## The effective hole mass and density of crystals of space group Pmm2 that contain oxygen as calculated

I used VASP with PBE+D3(BJ) to calculate the effective hole mass and density of 10 crystals of space group Pmm2 that contain oxygen. The table collects the results.

| crystal | hole mass (mₑ) | density (g/cm³) |
|---|---|---|
| LaBiO3 | 3.66 | 7.22 |
| ZrHfSi2O8 | 2.84 | 5.69 |
| Zn3CdSn2O6 | 0.62 | 5.65 |
| ZnSn3O4 | 0.66 | 5.80 |
| YBiO3 | 1.18 | 6.93 |
| TiHgCl2O2 | 0.79 | 5.27 |
| ZrGePb2O6 | 0.54 | 8.12 |
| ZrHfGe2O8 | 1.47 | 7.04 |
| ZrGe2SnO8 | 1.71 | 6.07 |
| ZnSn7O8 | 2.00 | 6.10 |

Knowing the effective hole mass of a crystal in this table tells little about its density. A mean density of 7.08 g/cm³ is found for the 3 crystals that contain germanium, against 6.09 g/cm³ for the remaining ones.